**Results for crystals of space group P2_13: minimum optical phonon frequency, Debye temperature and entropy at 298 K**

The table lists the minimum optical phonon frequency, Debye temperature and entropy at 298 K of 10 crystals of space group P2_13, calculated with PET-OMAD-S in UPET 0.3.1.

\begin{tabular}{lrrr}
\hline
crystal & min. optical phonon at Γ (cm⁻¹) & elastic Debye temperature (K) & entropy at 298 K (J/(K·mol of atoms)) \\
\hline
PtBiSe & 53 & 203 & 42.1 \\
GaPd & 94 & 307 & 36.5 \\
IrSbTe & 87 & 308 & 35.1 \\
PdAsSe & 75 & 272 & 34.7 \\
GaRh & 94 & 324 & 34.3 \\
IrSbSe & 95 & 323 & 32.5 \\
PdAsS & 90 & 320 & 30.3 \\
IrSbS & 97 & 361 & 28.6 \\
CoAsS & 152 & 542 & 22.3 \\
FeSi & 199 & 665 & 19.8 \\
\hline
\end{tabular}

Sorting by Debye temperature roughly sorts by minimum optical phonon frequency too: a higher Debye temperature mostly goes with a higher minimum optical phonon frequency. An exception appears with PdAsS, whose Debye temperature of 320 K exceeds that of GaPd (307 K). Its minimum optical phonon frequency, 90 cm⁻¹, is nevertheless lower than that of GaPd, 94 cm⁻¹. Replacing the element by the next one down its group lowers the minimum optical phonon frequency every time: IrSbS 97 cm⁻¹, IrSbSe 95 cm⁻¹, IrSbTe 87 cm⁻¹.